## Formation energy and density of crystals of three elements

Calculations with SevenNet-0+D3(BJ), run in SevenNet, provide the formation energy and density of the 10 crystals of three elements listed below.

```
crystal          formation energy (eV/atom)  density (g/cm³)
MnBi2Te4 (R-3m)                       -0.22             7.64
Bi3SbTe6 (R3m)                        -0.23             7.63
Ce3ZrO8 (C2/c)                        -3.50             6.86
SbI3Cl8 (P-1)                         -0.70             3.39
SiGeO4 (Pmn2_1)                       -2.24             5.23
Ca2NCl (P-3m1)                        -1.73             2.87
Bi3SbO7 (P-1)                         -1.46             8.79
CuAgI2 (P-4m2)                        -0.35             5.89
HfGeO4 (P6_3mc)                       -2.48             3.42
SrHfO3 (I4/mcm)                       -3.52             7.63
```

Among the crystals in the table, Bi3SbO7 has the highest density, at 8.79 g/cm³, while Ca2NCl has the lowest, at 2.87 g/cm³. No clear relation between the density and the formation energy appears in this table.